Table of minimum direct gaps for crystals that contain germanium

Table lists 8 crystals that contain germanium with minimum direct gaps, calculated with LDA in CP2K 2026.2. Structures relaxed beforehand with rev-vdW-DF2. Mean atomic mass is not a calculated result. It follows from the formula.

| crystal | structure | mean atomic mass (u) | minimum direct gap (eV) |
|---|---|---|---|
| GeBi2Sb2Te7 | P-3m1 | 136 | 0.22 |
| Sc2GeSb2Se7 | P-3m1 | 80 | 0.40 |
| GeSnO2 | Pmm2 | 56 | 0.68 |
| Sc2Ge2Te5 | P-3m1 | 97 | 0.75 |
| GePbO2 | P4/nmm | 78 | 1.48 |
| GePbS3 | P2_1/c | 75 | 1.69 |
| MgGeO2 | Cmc2_1 | 32 | 2.22 |
| Mg3GeO4 | Cm | 26 | 2.39 |

Crystals with a higher mean atomic mass mostly have a smaller minimum direct gap. GePbO2 vs GeSnO2: the mean atomic mass of GePbO2 is higher (78 u vs 56 u), its minimum direct gap larger (1.48 eV vs 0.68 eV). Contrary to the trend. Crystals that contain oxygen: 4, mean minimum direct gap 1.69 eV. All others: mean 0.77 eV.